# Reading a table of point defects in crystals that contain zinc: maximum gap near the Fermi level and substitution energy

We begin with a table of 9 point defects in crystals that contain zinc, giving the maximum gap near the Fermi level and substitution energy of each as calculated with PBEsol in the program Quantum ESPRESSO.

| crystal | crystal structure | defect | max. gap near the Fermi level (eV) | substitution energy (eV) |
|---|---|---|---|---|
| ZnN2O6 | Pa-3 | Ga-doped, cell of 36 atoms | 3.2 | 1.431 |
| LiNbZnO4 | P4_122 | Ti-doped, cell of 28 atoms | 2.9 | 1.482 |
| ZnS | wurtzite | Br-doped, cell of 36 atoms | 2.0 | 2.090 |
| MgZn2O3 | Cm | Al-doped, cell of 36 atoms | 1.5 | -2.658 |
| ZnSiN2 | R3m | B-doped, cell of 28 atoms | 1.2 | 1.405 |
| Zn6Se5S | Cm | As-doped, cell of 24 atoms | 1.0 | 1.965 |
| InGaZnO4 | R3m | Sn-doped, cell of 28 atoms | 0.8 | 1.912 |
| ZnCd5SeS5 | P2 | As-doped, cell of 24 atoms | 0.4 | 2.073 |
| ZnO | zinc blende | Ge-doped, cell of 32 atoms | 0.3 | 1.285 |

Knowing the maximum gap near the Fermi level of a crystal in this table tells us little about its substitution energy. At one end of the range of maximum gaps near the Fermi level stands Ga-doped ZnN2O6, with 3.2 eV. At the other end is Ge-doped ZnO, with 0.3 eV. Each defect is neutral, and its energy is given for atoms exchanged with the pure elements.